The table covers 10 crystals that contain carbon. Their densities were obtained from calculations with PBEsol in GPAW 26.7.0. Unlike the other columns, the mean atomic mass does not come from the calculations but from the formula.

```
crystal        structure  mean atomic mass (u)  density (g/cm³)
ZrC               P6_3mc                    52             5.91
Nb6CN2             P-3m1                    66             8.16
NbWSiC               R3m                    79             9.83
Zr2HfIn3C6            Pm                    65             8.22
ZrTi2Ta2VC6         P3m1                    56             8.81
MoC          zinc blende                    54             7.17
ZrTiC2          I4_1/amd                    41             5.96
TiTa2Nb5C4          P3m1                    77             9.38
LiBC            P6_3/mmc                    10             2.16
Ti3TlC             Pm-3m                    72             8.02
```

Across the table, mean atomic mass and density largely rise together. Ti3TlC and ZrTi2Ta2VC6 do not follow this: Ti3TlC has the higher mean atomic mass (72 u against 56 u), but its density is lower (8.02 g/cm³ against 8.81 g/cm³). Ti3TlC has the heavier atoms but is the less dense of the two, because they take up more room: 14.90 Å³ per atom against 10.55 Å³ for ZrTi2Ta2VC6. The mean density is 9.12 g/cm³ for the 3 crystals that contain niobium and 6.61 g/cm³ for all others.

Some of the crystals exist only on paper. The calculations do not settle which can be made.